Elastic constant C44, bulk modulus, mean nearest-neighbour distance and density of crystals of space group P6_3/mmc that contain platinum

The table lists 7 crystals of space group P6_3/mmc that contain platinum with their elastic constant C44, bulk modulus, mean nearest-neighbour distance and density. Every value comes from my MACE-MPA-0 calculations in MACE.

```json
[
  {"crystal": "NbPt3", "C44 (GPa)": 79.73, "bulk modulus (GPa)": 265, "mean nearest-neighbour distance (Å)": 2.82, "density (g/cm³)": 17.739},
  {"crystal": "PaPt3", "C44 (GPa)": 51.42, "bulk modulus (GPa)": 215, "mean nearest-neighbour distance (Å)": 2.87, "density (g/cm³)": 18.637},
  {"crystal": "CoCuPt", "C44 (GPa)": 14.87, "bulk modulus (GPa)": 178, "mean nearest-neighbour distance (Å)": 2.48, "density (g/cm³)": 13.243},
  {"crystal": "ThPt3", "C44 (GPa)": 44.80, "bulk modulus (GPa)": 177, "mean nearest-neighbour distance (Å)": 2.88, "density (g/cm³)": 17.678},
  {"crystal": "LaZnPt2", "C44 (GPa)": 27.86, "bulk modulus (GPa)": 125, "mean nearest-neighbour distance (Å)": 2.78, "density (g/cm³)": 12.752},
  {"crystal": "Sr4AuPt3As4", "C44 (GPa)": 28.29, "bulk modulus (GPa)": 71, "mean nearest-neighbour distance (Å)": 2.77, "density (g/cm³)": 8.161},
  {"crystal": "Sr4Au3PtAs4", "C44 (GPa)": 27.27, "bulk modulus (GPa)": 60, "mean nearest-neighbour distance (Å)": 2.81, "density (g/cm³)": 7.965}
]
```

As far as I can see, density and bulk modulus tend to rise together here. An exception I noticed is PaPt3: its density of 18.637 g/cm³ is above the 17.739 g/cm³ of NbPt3, but its bulk modulus, 215 GPa, is lower than the 265 GPa I get for NbPt3. NbPt3 and ThPt3 have nearly the same density (17.739 g/cm³ and 17.678 g/cm³), but their bulk moduli differ clearly: 265 GPa and 177 GPa.